### Crystals that contain oxygen: calculated minimum optical phonon frequency, band gap and maximum zone-centre phonon frequency without LO shift

Calculated values of minimum optical phonon frequency, band gap and maximum zone-centre phonon frequency without LO shift are reported here for 11 crystals that contain oxygen. They were obtained with the unnamed plane-wave code at the r2SCAN level.

```json
[
  {"crystal": "TaSbO5 (I4mm)", "min. optical phonon at Γ (cm⁻¹)": -161.3, "band gap (eV)": 2.6, "max. phonon at Γ, no LO shift (cm⁻¹)": 1021},
  {"crystal": "Li2O (Pn-3m)", "min. optical phonon at Γ (cm⁻¹)": -94.1, "band gap (eV)": 3.3, "max. phonon at Γ, no LO shift (cm⁻¹)": 751},
  {"crystal": "SiO2 (P6_222)", "min. optical phonon at Γ (cm⁻¹)": -74.1, "band gap (eV)": 6.3, "max. phonon at Γ, no LO shift (cm⁻¹)": 1206},
  {"crystal": "YScAl2O6 (Imm2)", "min. optical phonon at Γ (cm⁻¹)": -70.6, "band gap (eV)": 4.4, "max. phonon at Γ, no LO shift (cm⁻¹)": 777},
  {"crystal": "Bi4TeSO4 (Cmmm)", "min. optical phonon at Γ (cm⁻¹)": -54.9, "band gap (eV)": 0.6, "max. phonon at Γ, no LO shift (cm⁻¹)": 468},
  {"crystal": "La2MgHfO6 (R-3)", "min. optical phonon at Γ (cm⁻¹)": -43.2, "band gap (eV)": 4.9, "max. phonon at Γ, no LO shift (cm⁻¹)": 718},
  {"crystal": "Cs2Sn2O3 (R-3m)", "min. optical phonon at Γ (cm⁻¹)": 32.2, "band gap (eV)": 1.3, "max. phonon at Γ, no LO shift (cm⁻¹)": 665},
  {"crystal": "Mg2ZnHgO4 (P4mm)", "min. optical phonon at Γ (cm⁻¹)": 47.7, "band gap (eV)": 0.0, "max. phonon at Γ, no LO shift (cm⁻¹)": 582},
  {"crystal": "BiPO4 (I4_1/amd)", "min. optical phonon at Γ (cm⁻¹)": 78.4, "band gap (eV)": 5.1, "max. phonon at Γ, no LO shift (cm⁻¹)": 1019},
  {"crystal": "SrW2O6 (C2/m)", "min. optical phonon at Γ (cm⁻¹)": 110.2, "band gap (eV)": 1.7, "max. phonon at Γ, no LO shift (cm⁻¹)": 778},
  {"crystal": "CuO (P4_2/mmc)", "min. optical phonon at Γ (cm⁻¹)": 177.5, "band gap (eV)": 0.0, "max. phonon at Γ, no LO shift (cm⁻¹)": 537}
]
```

YScAl2O6 (777 cm⁻¹) and SrW2O6 (778 cm⁻¹) differ little in maximum zone-centre phonon frequency without LO shift. Their band gaps, 4.4 eV and 1.7 eV, are however clearly distinct. Crystals with a higher maximum zone-centre phonon frequency without LO shift generally also have a larger band gap, although the trend is not without exceptions. TaSbO5 and La2MgHfO6 provide a counterexample. The maximum zone-centre phonon frequency without LO shift of TaSbO5 is higher (1021 cm⁻¹ against 718 cm⁻¹), but the band gap of TaSbO5 is smaller (2.6 eV against 4.9 eV). Imaginary phonon frequencies are listed here as negative numbers. Their presence shows that the structure is not stable in the form considered. Whether each of these crystals can actually be prepared is not addressed by the calculations, and several exist only as theoretical structures.